Gathered in the table are 6 crystals of space group P3m1 that contain nitrogen, together with their lattice parameter a and Young's modulus as calculated with the unnamed code using PBEsol.

| crystal | a (Å) | Young's modulus (GPa) |
|---|---|---|
| ZrMo3CN3 | 2.90 | 546.6 |
| NbMo3CN3 | 2.87 | 615.4 |
| TaNb3CN3 | 3.18 | 154.6 |
| HfTiNbN3 | 3.09 | 436.4 |
| TiMo3CN3 | 2.85 | 602.7 |
| Al4PN3 | 3.27 | 191.5 |

On the whole, the Young's modulus and the lattice parameter a move in opposite directions: where the Young's modulus is higher, the lattice parameter a is usually smaller. A counterexample is provided by NbMo3CN3, whose Young's modulus is higher than that of TiMo3CN3 (615.4 GPa against 602.7 GPa) while its lattice parameter a is larger (2.87 Å against 2.85 Å). TiMo3CN3 has the smallest lattice parameter a in the table, 2.85 Å, whereas that of Al4PN3, 3.27 Å, is the largest.